## Table of density, formation energy and mean nearest-neighbour distance for crystals of space group R-3m that contain carbon

The 12 crystals of space group R-3m that contain carbon in the table come with their density, formation energy and mean nearest-neighbour distance. These are SevenNet-0 results from SevenNet.

| crystal | density (g/cm³) | formation energy (eV/atom) | mean nearest-neighbour distance (Å) |
|---|---|---|---|
| ZrVC2 | 6.270 | -0.5860 | 2.188 |
| TiMoC2 | 6.767 | -0.5474 | 2.175 |
| NbCrC2 | 6.992 | -0.1502 | 2.129 |
| In4C3 | 7.052 | 0.9074 | 2.233 |
| ZrNbC2 | 7.075 | -0.7376 | 2.286 |
| TiTaC2 | 9.779 | -0.8364 | 2.195 |
| TaCrC2 | 10.634 | -0.2244 | 2.139 |
| TaMoCN | 11.459 | -0.5003 | 2.178 |
| Hf4CN3 | 13.403 | -1.6240 | 2.266 |
| Hf5CN4 | 13.454 | -1.6557 | 2.265 |
| Ta8C5 | 14.606 | -0.6443 | 2.205 |
| Ta2C | 14.730 | -0.6141 | 2.194 |

ZrNbC2 has the largest mean nearest-neighbour distance here (2.286 Å). NbCrC2 has the smallest (2.129 Å). A higher formation energy mostly goes with a smaller mean nearest-neighbour distance here. In4C3 breaks the pattern when set beside ZrVC2. Its formation energy is higher (0.9074 eV/atom against -0.5860 eV/atom). Its mean nearest-neighbour distance, however, is larger (2.233 Å against 2.188 Å).